The table below lists the density of states near the Fermi level and work function of 10 films with (0001) faces that contain titanium, as they were calculated with PBE in VASP 6.6.1. The atomic positions and cells had been relaxed with PBEsol before the present calculations were made.

| crystal | crystal structure | film | DOS within 0.2 eV of the Fermi level (states/eV per atom) | work function (eV) |
|---|---|---|---|---|
| Ti2O3(0001) | R-3c | 6.9 Å | 1.22 | 3.2 |
| TiTa2(0001) | P-3m1 | 11.3 Å | 1.55 | 3.8 |
| Ti3In(0001) | – | 7 Å, In at the surface | 2.23 | 4.2 |
| Ti9InSn2(0001) | – | 7 Å, Sn at the surface | 1.27 | 4.2 |
| Ti3Sn(0001) | P6_3/mmc | 7.0 Å | 2.01 | 4.2 |
| Ti9Ga2In(0001) | – | 7 Å, Ga at the surface | 1.42 | 4.2 |
| Hf2Ti9In(0001) | – | 7 Å, Hf at the surface | 1.68 | 4.3 |
| ZrTi3(0001) | P6_3/mmc | 9.4 Å | 1.60 | 4.3 |
| Ti(0001) | hcp | 18.3 Å | 1.37 | 4.4 |
| Ti3S4(0001) | P6_3/m | 8.4 Å | 0.77 | 4.5 |

The density of states near the Fermi level and the work function did not show any clear connection here. Among the crystals of the table, Ti3In(0001) had the highest density of states near the Fermi level, at 2.23 states/eV per atom, and Ti3S4(0001) the lowest, at 0.77 states/eV per atom.